## Table of band gap, density of states near the Fermi level, density and mean nearest-neighbour distance for crystals that contain boron

The table lists 9 crystals that contain boron together with their band gap, density of states near the Fermi level, density and mean nearest-neighbour distance, as calculated with GFN1-xTB in tblite.

| crystal | band gap (eV) | DOS within 0.2 eV of the Fermi level (states/eV per atom) | density (g/cm³) | mean nearest-neighbour distance (Å) |
|---|---|---|---|---|
| AlB4As5 (Fmm2) | 0.00 | 0.33 | 4.6 | 2.1136 |
| B4SbN3 (Cm) | 0.00 | 0.11 | 4.2 | 1.5668 |
| GaB4As2N3 (R3m) | 0.00 | 0.02 | 4.9 | 1.6959 |
| AuB3As3 (Pm) | 0.00 | 0.20 | 5.8 | 1.8777 |
| BP (rock salt) | 0.00 | 0.38 | 3.3 | 2.1950 |
| ScB4P5 (R3m) | 0.00 | 0.96 | 3.0 | 2.0308 |
| InB3P4 (P-4m2) | 0.00 | 0.05 | 3.7 | 2.0905 |
| B4AsPN2 (P1) | 0.00 | 0.21 | 3.6 | 1.6366 |
| B5As4N (R3m) | 0.00 | 0.03 | 5.2 | 1.9066 |

Where the density is higher, the density of states near the Fermi level is usually lower. AlB4As5 and InB3P4 go against this. The density of AlB4As5 is higher (4.6 g/cm³ versus 3.7 g/cm³), but its density of states near the Fermi level, 0.33 states/eV per atom, is higher than the 0.05 states/eV per atom of InB3P4. The 4 crystals that contain phosphorus have a mean density of 3.4 g/cm³, compared with 4.9 g/cm³ for the rest.